# Values of density of states near the Fermi level, formation energy and lattice parameter a across crystals with the rock-salt structure that contain phosphorus

This table holds the density of states near the Fermi level, formation energy and lattice parameter a for 9 crystals with the rock-salt structure that contain phosphorus. None of it is measured: the numbers were computed with PBE, using Quantum ESPRESSO.

```
crystal	DOS within 0.2 eV of the Fermi level (states/eV per atom)	formation energy (eV/atom)	a (Å)
InP	0.550	-0.0010	5.534
TiP	0.660	-1.1217	4.986
YP	0.105	-1.6666	5.669
WP	1.048	0.3943	4.965
NbP	0.756	-0.6401	5.070
GaP	0.554	-0.0209	5.157
ScP	0.128	-1.5227	5.309
HfP	0.412	-1.2331	5.238
BP	0.376	0.6395	4.320
```

If you sort by lattice parameter a, you will see the formation energy fall as the lattice parameter a rises for most of the crystals, though not for every one. For InP and TiP the rule breaks down. The lattice parameter a is 5.534 Å for InP and 4.986 Å for TiP, while the formation energy is −0.0010 eV/atom for InP and −1.1217 eV/atom for TiP, so the formation energy of InP is higher. Of all the entries, YP has the largest lattice parameter a, at 5.669 Å, and BP has the smallest, at 4.320 Å. For TiP the lattice parameter a is 4.986 Å and the formation energy is −1.1217 eV/atom. For WP the lattice parameter a is almost the same, 4.965 Å, but the formation energy is 0.3943 eV/atom.